Single layers: minimum direct gap and mean nearest-neighbour distance

In this exercise we look at 16 single layers. For each one, the minimum direct gap and mean nearest-neighbour distance were calculated with RPBE, using SIESTA.

```
crystal  minimum direct gap (eV)  mean nearest-neighbour distance (Å)
SnO                          2.9                               2.3032
BP                           1.0                               1.8822
TaReS4                       1.5                               2.4324
PtSeS                        1.6                               2.4875
BSb                          0.4                               2.1792
BN                           4.5                               1.4608
SnSeS                        1.4                               2.7051
WTeS                         1.3                               2.5426
SnS                          1.4                               2.7863
Zn3CdO4                      2.2                               2.0278
CdF2                         4.0                               2.3141
CdPb3O4                      2.4                               2.3043
Mg3CdO4                      2.5                               2.0416
BAs                          0.9                               1.9847
SnSe2                        1.2                               2.7946
MoTe2                        1.0                               2.7799
```

If we sort the crystals by minimum direct gap, the mean nearest-neighbour distance values come out in no recognisable order. If we pick out the 4 crystals that contain cadmium, their mean minimum direct gap is 2.8 eV, compared with 1.6 eV for the remaining ones.